### Table of surface energy, minimum direct gap, electron affinity and ionisation energy for films that contain magnesium

This table covers 8 films that contain magnesium. Listed are surface energy, minimum direct gap, electron affinity and ionisation energy, calculated at the PBE level with GPAW 26.7.0.

| crystal | crystal structure | film | surface energy (J/m²) | minimum direct gap (eV) | electron affinity (eV) | ionisation energy (eV) |
|---|---|---|---|---|---|---|
| Mg2SeS(11-20) | P3m1 | 10.3 Å | 0.468 | 2.94 | 3.3 | 6.224 |
| MgZn2HgO4(11-20) | P3m1 | 5.0 Å | 0.705 | 1.31 | 4.4 | 5.625 |
| MgGeN2(010) | Pna2_1 | 16.6 Å | 1.653 | 2.19 | 3.3 | 5.489 |
| MgZnCdO3(11-20) | P3m1 | 10.1 Å | 0.953 | 1.09 | 4.4 | 5.474 |
| MgCd4Te5(100) | Imm2 | 7.0 Å | 0.248 | 1.63 | 3.8 | 5.386 |
| MgZn2CdTe4(010) | Cm | 6.7 Å | 0.260 | 1.78 | 3.6 | 5.362 |
| Mg5ZnO6(10-10) | P31m | 5.0 Å | 1.342 | 2.48 | 2.8 | 5.279 |
| Mg2GeSe3(11-20) | P-3m1 | 7.9 Å | 0.388 | 1.23 | 3.6 | 4.866 |

At the top of the minimum direct gap range is Mg2SeS(11-20) with 2.94 eV. At the bottom is MgZnCdO3(11-20) with 1.09 eV. Crystals with a larger minimum direct gap mostly have a smaller electron affinity. MgCd4Te5(100) and Mg2GeSe3(11-20) run against this tendency. MgCd4Te5(100) has the larger minimum direct gap, 1.63 eV against 1.23 eV, yet its electron affinity is larger: 3.8 eV against 3.6 eV.